Calculations with SevenNet-0 in SevenNet 0.13.0 give the maximum shift of a host atom and outward shift of the neighbours of the 10 point defects in crystals that contain oxygen shown in the table.

| crystal | crystal structure | defect | max. shift of a host atom (Å) | mean outward shift of neighbours (Å) |
|---|---|---|---|---|
| Hf3TiO8 | I-42m | Hf vacancy (4-fold site), cell of 23 atoms | 0.48 | 0.31 |
| Mg2Zn2CdO5 | R3m | Cd-on-Mg antisite (site 2 of 2), cell of 30 atoms | 0.20 | 0.19 |
| ZnCdO2 | P3m1 | Cd vacancy (site 1 of 3), cell of 35 atoms | 0.45 | 0.18 |
| MgZnSn2O6 | R3 | Zn vacancy, cell of 39 atoms | 0.15 | 0.13 |
| Mg3Zn5O8 | P3m1 | Zn-on-Mg antisite (site 2 of 3), cell of 48 atoms | 0.05 | 0.02 |
| GeO2 | P4_2/mnm | O vacancy, cell of 23 atoms | 0.13 | 0.00 |
| AlGa3O6 | Cm | O vacancy (site 5 of 6), cell of 29 atoms | 0.46 | 0.00 |
| TaNbB2O8 | I-4m2 | Ta-on-Nb antisite, cell of 48 atoms | 0.01 | -0.01 |
| MgZn3O4 | Pm-3m | Mg-on-Zn antisite, cell of 32 atoms | 0.03 | -0.03 |
| ZnCdSn2O6 | R3 | Zn-on-Cd antisite, cell of 40 atoms | 0.14 | -0.09 |

The outward shift of the neighbours broadly follows the maximum shift of a host atom: crystals whose maximum shift of a host atom is larger mostly have a larger outward shift of the neighbours. The O vacancy in AlGa3O6 departs from this: its maximum shift of a host atom is larger than that of the Zn vacancy in MgZnSn2O6 (0.46 Å against 0.15 Å), yet its outward shift of the neighbours is smaller (0.00 Å against 0.13 Å).